### Crystals of two elements: volumes per atom

Calculations with r2SCAN in VASP give the volumes per atom of 8 crystals of two elements, collected in the table below. Of all the numbers in the table, only the mean atomic mass is fixed by the formula instead of calculated.

\begin{tabular}{lrrr}
\hline
crystal & structure & volume per atom (Å³) & mean atomic mass (u) \\
\hline
SiO2 & P6\_222 & 13.64 & 20.0 \\
TiO2 & P4\_2/nmc & 9.81 & 26.6 \\
ZrSi2 & P6/mmm & 16.57 & 49.1 \\
SnO2 & Pnnm & 12.12 & 50.2 \\
GaP & Imm2 & 20.28 & 50.3 \\
WS2 & Pn-3m & 22.58 & 82.7 \\
PtSb2 & fluorite & 23.91 & 146.2 \\
RhBi & NiAs type & 21.08 & 155.9 \\
\hline
\end{tabular}

- Looking at volume per atom alone, PtSb2 leads with 23.91 Å³, and TiO2 trails with 9.81 Å³.
- As a rule, volume per atom and mean atomic mass rise together in this table.
- The tendency has exceptions, among them SiO2 and TiO2. Although the volume per atom of SiO2 is larger, at 13.64 Å³ against 9.81 Å³, its mean atomic mass is lower: 20.0 u against 26.6 u.
- Among the 3 crystals that contain oxygen, the mean volume per atom is 11.86 Å³. For all the others it is 20.88 Å³.